**Results for point defects in crystals that contain iodine: gap between filled and empty levels and maximum atomic spin moment**

The table below lists the gap between filled and empty levels and maximum atomic spin moment of 15 point defects in crystals that contain iodine, which I calculated with HSE06 in VASP 6.6.1. Before these runs, the structures had already been relaxed with PBE.

```
crystal    crystal structure                                                                    defect  gap between filled and empty levels (eV)  max. spin moment of an atom (μB)
LiI                 wurtzite     I vacancy, −1.2% biaxial strain in the (0001) plane, cell of 35 atoms                                      1.13                              0.02
Ca3PI3                 Pm-3m                                               I vacancy, cell of 27 atoms                                      1.13                              0.05
BiTeI                      –                                                           8.33% Si, sheet                                      0.92                              0.21
CsCu2I3                 Cmcm                                 I vacancy (4-fold site), cell of 23 atoms                                      0.76                              0.07
CuAg3I4                P-43m                                          H interstitial, cell of 33 atoms                                      0.71                              0.11
Na3LiI4                P-43m                                         Cu interstitial, cell of 33 atoms                                      0.65                              0.21
CdI2                       –                                         Tl-doped, sheet, cell of 36 atoms                                      0.61                              0.26
Na3ICl2                P-3m1                                              Cl vacancy, cell of 23 atoms                                      0.42                              0.01
AgI                    I-4m2         Te-doped, +3% biaxial strain in the (001) plane, cell of 32 atoms                                      0.38                              0.28
RbI                rock salt                                               I vacancy, cell of 31 atoms                                      0.32                              0.01
Sr2TlAsI2              P-6m2   As vacancy, +0.75% biaxial strain in the (0001) plane, cell of 23 atoms                                      0.20                              0.01
TlI                   I4/mmm  Tl interstitial, +1% biaxial strain in the (001) plane, cell of 33 atoms                                      0.00                              0.09
Li4IN                   R-3m                                                                    25% Ni                                      0.00                              0.86
CsI                CsCl type                                         Cs interstitial, cell of 33 atoms                                      0.00                              0.02
LiIO3                   P6_3                                                 W-doped, cell of 30 atoms                                      0.00                              0.21
```

In this table the maximum atomic spin moment and the gap between filled and empty levels showed no clear relation.